Below we give the mean nearest-neighbour distance and surface energy for 9 films that contain indium, as calculated with PET-OMat-S in UPET 0.3.1.

| crystal | crystal structure | film | mean nearest-neighbour distance (Å) | surface energy (J/m²) |
|---|---|---|---|---|
| InHg(11-20) | R-3m | 11.1 Å | 3.08 | 0.277 |
| GaIn3Sb4(010) | Cm | 4.6 Å | 2.75 | 0.308 |
| In2SbAs(100) | Pmn2_1 | 4.5 Å | 2.69 | 0.323 |
| AlGa2InSb4(11-20) | R3m | 11.0 Å | 2.71 | 0.416 |
| In2AsP(11-20) | R3m | 6.4 Å | 2.59 | 0.529 |
| In2WO6(001) | P4_2/mnm | 14.5 Å | 2.00 | 1.161 |
| InFeCo2(110) | Heusler | 8.3 Å | 2.48 | 1.539 |
| Al3InN4(11-20) | P3m1 | 8.0 Å | 1.89 | 1.631 |
| InAlN2(010) | Pna2_1 | 10.0 Å | 1.94 | 1.738 |

The table spans surface energy values between 0.277 J/m², for InHg(11-20), and 1.738 J/m², for InAlN2(010). A higher surface energy mostly goes with a smaller mean nearest-neighbour distance in this set. AlGa2InSb4(11-20) and In2SbAs(100) illustrate a departure: the surface energy is 0.416 J/m² for AlGa2InSb4(11-20) and 0.323 J/m² for In2SbAs(100), but the mean nearest-neighbour distance of AlGa2InSb4(11-20) (2.71 Å) is larger than that of In2SbAs(100) (2.69 Å). We split the table into the 3 crystals that contain antimony and the others. Their mean surface energy is 0.349 J/m² and 1.146 J/m², respectively.